**Elastic constant C12, minimum optical phonon frequency and elastic constant C13 of crystals of space group P-62m**

The table lists 14 crystals of space group P-62m with their elastic constant C12, minimum optical phonon frequency and elastic constant C13. All values were calculated with PET-OMat-S in UPET.

| crystal | C12 (GPa) | min. optical phonon at Γ (cm⁻¹) | C13 (GPa) |
|---|---|---|---|
| FeAgP | 1528 | -94.0 | 84.17 |
| CrFePt2P2 | 482 | -52.7 | 129.04 |
| NiReP | 207 | 96.4 | 161.57 |
| PdRuSi | 197 | 53.5 | 173.80 |
| Ta6Si2Ge | 141 | -44.2 | 158.70 |
| GaPd2 | 138 | 69.8 | 119.52 |
| Hf3P2S3 | 111 | 64.3 | 31.00 |
| ZrHfAl2Fe2 | 104 | 69.2 | 123.85 |
| Sc3Al3Ga2Ir | 46 | 120.2 | 71.03 |
| Cs3NbAl2Si3 | 42 | 51.7 | 6.58 |
| Cs3NbAl2Ge3 | 36 | 51.1 | 5.19 |
| Li6CoAs2 | 28 | -37.9 | 7.18 |
| Li6CoBi2 | 23 | 29.2 | -0.57 |
| Li6CoSb2 | 21 | 12.1 | 11.79 |

The minimum optical phonon frequency is highest for Sc3Al3Ga2Ir (120.2 cm⁻¹) and lowest for FeAgP (-94.0 cm⁻¹). We see no clear link between the elastic constant C13 and the minimum optical phonon frequency in these data.

Imaginary phonon frequencies are written here as negative numbers. If a structure has one, it is not stable in this form.